For 9 crystals of two elements, density, minimum direct gap and volume per atom were calculated with BLYP, using SIESTA. The results are collected below.

\begin{tabular}{lrrr}
\hline
crystal & density (g/cm³) & minimum direct gap (eV) & volume per atom (Å³) \\
\hline
SrF2 (fluorite) & 4.023 & 6.750 & 17.28 \\
PbF2 (fluorite) & 7.212 & 4.517 & 18.82 \\
HfO2 (I4\_1/amd) & 7.962 & 4.491 & 14.63 \\
HfO2 (Pca2\_1) & 9.907 & 4.473 & 11.76 \\
HfO2 (fluorite) & 10.296 & 3.727 & 11.32 \\
Ta2O5 (Cm) & 7.734 & 2.946 & 13.55 \\
TiO2 (P4\_2/nmc) & 4.161 & 2.518 & 10.62 \\
WO3 (ReO3 type) & 6.657 & 1.531 & 14.46 \\
V2O5 (C2/c) & 3.945 & 1.432 & 10.94 \\
\hline
\end{tabular}

The volume per atom ranges from 10.62 Å³ for TiO2 to 18.82 Å³ for PbF2. A larger minimum direct gap tends to come with a larger volume per atom. HfO2 (fluorite) and WO3 go against this. HfO2 (fluorite) has the larger minimum direct gap (3.727 eV against 1.531 eV), yet its volume per atom, 11.32 Å³, is smaller than that of WO3, 14.46 Å³. PbF2 and HfO2 (I4_1/amd) have nearly the same minimum direct gap (4.517 eV and 4.491 eV) but clearly different volumes per atom (18.82 Å³ and 14.63 Å³).